**Films that contain silicon compared by electron affinity, surface energy and minimum direct gap**

The values in the following table, the electron affinity, surface energy and minimum direct gap of 11 films that contain silicon, were obtained from PBEsol calculations in GPAW.

| crystal | crystal structure | film | electron affinity (eV) | surface energy (J/m²) | minimum direct gap (eV) |
|---|---|---|---|---|---|
| Y2HfSiO7(010) | Cm | 13.8 Å | 1.673 | 1.2 | 4.072 |
| SiO2(100) | P4_32_12 | 7.5 Å | 1.901 | 0.4 | 5.881 |
| BaAlSiH(11-20) | P3m1 | 4.3 Å | 3.113 | 0.9 | 0.671 |
| HfSiO4(100) | P-42_1m | 9.0 Å | 3.126 | 0.6 | 4.363 |
| MgSiO3(100) | C2/m | 18.5 Å | 3.253 | 0.2 | 4.655 |
| MgSiN2(11-20) | P3m1 | 4.6 Å | 3.598 | 1.4 | 1.607 |
| Si3PbC4(11-20) | P3m1 | 6.5 Å | 4.063 | 1.3 | 0.504 |
| Si5Ge2C3(100) | C2 | 11.4 Å | 4.286 | 1.8 | 0.450 |
| SiGeN2O(010) | Cm | 8.9 Å | 4.449 | 1.9 | 2.037 |
| SiGeO4(010) | Pc | 15.3 Å | 5.104 | 1.8 | 1.670 |
| Si3GeO8(001) | Immm | 9.1 Å | 5.317 | 1.3 | 2.252 |

Crystals with a higher surface energy tend to have a larger electron affinity as well. One exception is Y2HfSiO7(010), which has a higher surface energy than MgSiO3(100) (1.2 J/m² against 0.2 J/m²) but a smaller electron affinity (1.673 eV against 3.253 eV). Among these crystals, MgSiO3(100) has the lowest surface energy, 0.2 J/m², and SiGeN2O(010) the highest, 1.9 J/m². Among the crystals, 4 contain germanium. Their surface energy averages 1.7 J/m², while that of the others averages 0.9 J/m².